## Minimum optical phonon frequency, mean nearest-neighbour distance, Young's modulus and elastic constant C12 for a set of crystals that contain indium

This table contains calculated values of minimum optical phonon frequency, mean nearest-neighbour distance, Young's modulus and elastic constant C12 for 16 crystals that contain indium. All calculations were done in MACE using MACE-MPA-0.

\begin{tabular}{lrrrr}
\hline
crystal & min. optical phonon at Γ (cm⁻¹) & mean nearest-neighbour distance (Å) & Young's modulus (GPa) & C12 (GPa) \\
\hline
Ga2In3N5 (R-3m) & -132 & 2.250 & 227.9 & 133.7 \\
In2Ag3Sn (P4/mmm) & 21 & 3.078 & 14.1 & 45.8 \\
ScInO2 (P6\_3/mmc) & 29 & 2.162 & 153.1 & 71.0 \\
LaInRh2Pb (I4mm) & 32 & 2.801 & 35.9 & 72.3 \\
LiInTe2 (R3m) & 37 & 2.749 & 25.7 & 22.1 \\
La3In (Cu3Au type) & 40 & 3.589 & 55.7 & 24.9 \\
InAlSb2 (R3m) & 40 & 2.725 & 52.1 & 30.4 \\
In2Ni3Sb (P6/mmm) & 55 & 2.639 & 115.0 & 80.2 \\
In2Ni2SnSb (P-4m2) & 64 & 2.699 & 80.2 & 63.5 \\
InCoNi2Sb (P3m1) & 70 & 2.494 & 134.5 & 117.7 \\
AlInAs2 (P-4m2) & 79 & 2.539 & 69.2 & 27.8 \\
In3CoCu (P3m1) & 85 & 2.654 & 99.4 & 68.3 \\
YGa2InO6 (P-3m1) & 90 & 2.012 & 181.7 & 120.1 \\
Al2GaInO6 (P-3m1) & 94 & 1.931 & 231.1 & 158.5 \\
InCuO2 (R-3m) & 112 & 1.947 & 87.5 & 64.6 \\
AlInO3 (R3) & 138 & 1.966 & 191.2 & 115.2 \\
\hline
\end{tabular}

The elastic constant C12 is highest for Al2GaInO6 (158.5 GPa) and lowest for LiInTe2 (22.1 GPa). There is a tendency for the Young's modulus to be higher in crystals whose elastic constant C12 is higher. LaInRh2Pb has a higher elastic constant C12 than In2Ni2SnSb (72.3 GPa against 63.5 GPa), but its Young's modulus is lower (35.9 GPa against 80.2 GPa). The mean elastic constant C12 is 137.4 GPa for the 3 crystals that contain gallium and 61.8 GPa for all other crystals in the table. ScInO2 and LaInRh2Pb differ little in elastic constant C12 (71.0 GPa against 72.3 GPa) but clearly in Young's modulus (153.1 GPa against 35.9 GPa).

Negative entries in the phonon table represent imaginary frequencies, which show that the structure is not stable in the form given.